For 8 films that contain gallium I ran r2SCAN calculations in the unnamed code to get the ionisation energy and minimum direct gap. The values are in the table.

```
crystal             crystal structure    film  ionisation energy (eV)  minimum direct gap (eV)
Al2GaInSbAs3(010)                  Cm   8.3 Å                    5.29                     1.70
AlGa2SbAs2(11-20)                P3m1   6.2 Å                    5.23                     0.60
AlGaInAs3(10-10)               P6_3mc   7.1 Å                    5.13                     1.27
Ga4CdBi4S(010)                    R3m   4.4 Å                    4.72                     1.48
Al2Ga2GeO8(001)                  C2/m  22.9 Å                    6.99                     2.20
YGaIn2N4(010)                      Cm   5.4 Å                    4.55                     0.81
GaInF6(11-20)                     R-3  10.3 Å                   10.14                     4.20
Li3AlGa2Se3S3(010)                 Cm  16.5 Å                    5.70                     1.69
```

The ionisation energy and the minimum direct gap tend to rise together in this table, although a few rows break the pattern. AlGa2SbAs2(11-20) and Ga4CdBi4S(010) do not fit the trend: ionisation energy 5.23 eV against 4.72 eV, yet minimum direct gap 0.60 eV against 1.48 eV, so the minimum direct gap of AlGa2SbAs2(11-20) is smaller. The minimum direct gap runs from 0.60 eV for AlGa2SbAs2(11-20) up to 4.20 eV for GaInF6(11-20).